**Results: volume per atom and density of crystals that contain sulfur**

For 13 crystals that contain sulfur, the volume per atom and density were computed with PBE using the unnamed plane-wave code, and the results are collected in the following table. The mean atomic mass listed for each crystal is fixed by its formula rather than computed.

```
crystal,structure,volume per atom (Å³),density (g/cm³),mean atomic mass (u)
Ru2S,antifluorite,14.06,9.2,78.07
Pb3S2,R-3m,27.95,8.1,137.14
Zr3S2,P-3m1,18.99,5.9,67.56
MnS,zinc blende,15.45,4.7,43.50
Cd4S,P4/mmm,34.91,4.6,96.34
Hf2SeS3,P6/mmm,32.83,4.5,88.69
Cu2ZnSnS4,I-4,20.43,4.5,54.93
Zn3SeS2,I-4m2,21.25,4.4,56.54
Y4S3N2,C2/m,21.34,4.1,53.31
Mg5ZnS6,P-3m1,17.68,3.0,31.61
LiS3,P6/mmm,20.95,2.0,25.78
Ca2S,cubic Laves,30.94,2.0,37.41
BeS,I4_1md,18.75,1.8,20.54
```

The lowest density was calculated for BeS, 1.8 g/cm³, whereas Ru2S reaches the highest density in the set, 9.2 g/cm³. In general, the mean atomic mass is higher where the density is higher. A counterexample is MnS, whose density (4.7 g/cm³) is higher than that of Zn3SeS2 (4.4 g/cm³) but whose mean atomic mass (43.50 u) is lower than the value for Zn3SeS2 (56.54 u). Because the atoms of Zn3SeS2 occupy more room (21.25 Å³ per atom against 15.45 Å³ for MnS), Zn3SeS2 is the less dense crystal, its heavier atoms notwithstanding.